## A table of calculated volume per atom, density of states near the Fermi level and Fermi velocity for crystals that contain nickel

We calculated the volume per atom, density of states near the Fermi level and Fermi velocity of 11 crystals that contain nickel with PBE, using CP2K 2026.2, and collected the results in the table below. Volumes from PBE tend to exceed measured ones slightly, so the densities obtained were likely somewhat underestimated.

| crystal | structure | volume per atom (Å³) | DOS within 0.2 eV of the Fermi level (states/eV per atom) | mean Fermi velocity (×10⁵ m/s) |
|---|---|---|---|---|
| CoNi2Pt | C2/m | 12.40 | 1.3 | 2.62 |
| NiCuRu | I4mm | 12.45 | 1.3 | 2.77 |
| NiPtRu2 | P4/mmm | 13.66 | 1.8 | 2.92 |
| GaFeNiPt | F-43m | 13.56 | 0.9 | 3.10 |
| TiNi2Ag | Heusler | 13.70 | 1.0 | 3.39 |
| Ta3Ni | Cu3Au type | 16.51 | 1.2 | 3.54 |
| LuAlNiRe | F-43m | 15.95 | 0.8 | 3.91 |
| InNiPd2 | F-43m | 15.64 | 0.6 | 4.74 |
| NiGe | Pmmn | 13.58 | 0.3 | 5.53 |
| ZnNiSb2 | P-3m1 | 20.61 | 0.4 | 5.73 |
| MgNi2Sn | Heusler | 15.21 | 0.5 | 6.19 |

The volume per atom tended to rise with the Fermi velocity. The tendency did not hold for NiGe compared with Ta3Ni: with a higher Fermi velocity (5.53 ×10⁵ m/s against 3.54 ×10⁵ m/s), NiGe had a smaller volume per atom, 13.58 Å³ against 16.51 Å³. Among these crystals, the volume per atom was largest for ZnNiSb2, with 20.61 Å³, and smallest for CoNi2Pt, with 12.40 Å³. For the 3 crystals that contain platinum, the mean volume per atom came to 13.21 Å³. For the remaining crystals it came to 15.46 Å³.